The table lists 7 point defects in crystals that contain oxygen together with their maximum atomic spin moment and maximum gap near the Fermi level. All values were calculated with HSE06 in the unnamed plane-wave code. The crystal structures were relaxed beforehand with r2SCAN, a different method from the one used for these values.

| crystal | crystal structure | defect | max. spin moment of an atom (μB) | max. gap near the Fermi level (eV) |
|---|---|---|---|---|
| CaCl2O4 | – | Ca vacancy, sheet, cell of 27 atoms | 0.080 | 4.0 |
| Sr2Ti3O8 | C2/m | Sc-doped, cell of 26 atoms | 0.234 | 3.7 |
| SrSiO3 | C2/c | In-doped, cell of 30 atoms | 0.300 | 4.6 |
| AlGa3O6 | R3 | Ga vacancy (site 2 of 3), cell of 39 atoms | 0.631 | 3.1 |
| Cu2GeO4 | I4_1/amd | S-doped, cell of 28 atoms | 0.762 | 2.4 |
| LaAlO3 | R-3c | 25% Ni | 1.202 | 3.1 |
| GeNi2O4 | spinel | Cl-doped, cell of 56 atoms | 1.741 | 1.3 |

The largest maximum gap near the Fermi level in this set belongs to In-doped SrSiO3, and the smallest maximum gap near the Fermi level belongs to Cl-doped GeNi2O4. Their values are 4.6 eV and 1.3 eV. Sorting the rows by maximum atomic spin moment reveals a pattern. Crystals whose maximum atomic spin moment is larger tend to have a maximum gap near the Fermi level that is smaller, though not in every case. Not every pair fits. Compare In-doped SrSiO3 (maximum atomic spin moment 0.300 μB, maximum gap near the Fermi level 4.6 eV) with the Ca vacancy in CaCl2O4 (maximum atomic spin moment 0.080 μB, maximum gap near the Fermi level 4.0 eV). The maximum atomic spin moment is larger for In-doped SrSiO3, and yet the maximum gap near the Fermi level is larger.